# Computed maximum zone-centre phonon frequency without LO shift, mean nearest-neighbour distance and minimum optical phonon frequency of crystals that contain hafnium

The table lists the maximum zone-centre phonon frequency without LO shift, mean nearest-neighbour distance and minimum optical phonon frequency of 8 crystals that contain hafnium, all calculated with LDA in GPAW.

```
crystal            max. phonon at Γ, no LO shift (cm⁻¹)  mean nearest-neighbour distance (Å)  min. optical phonon at Γ (cm⁻¹)
MgHfO3 (P4mm)                                       674                                2.000                            64.11
HfAlPd2 (Heusler)                                   243                                2.729                            81.47
SrHfN2 (R-3m)                                       620                                2.316                           104.59
HfTe2 (CdI2 type)                                   187                                2.834                           106.33
HfGaNi2 (Heusler)                                   201                                2.574                           119.05
HfS2 (CdI2 type)                                    335                                2.512                           155.78
HfS (WC type)                                       330                                2.563                           321.12
HfB2 (P6/mmm)                                       837                                2.021                           458.15
```

No crystal in the table exceeds HfTe2 in mean nearest-neighbour distance (2.834 Å), and none falls below MgHfO3 (2.000 Å). On the whole, the maximum zone-centre phonon frequency without LO shift is lower where the mean nearest-neighbour distance is larger. A departure from this is found for HfAlPd2 and HfGaNi2. Although the mean nearest-neighbour distance of HfAlPd2 is larger (2.729 Å versus 2.574 Å), its maximum zone-centre phonon frequency without LO shift is higher (243 cm⁻¹ versus 201 cm⁻¹).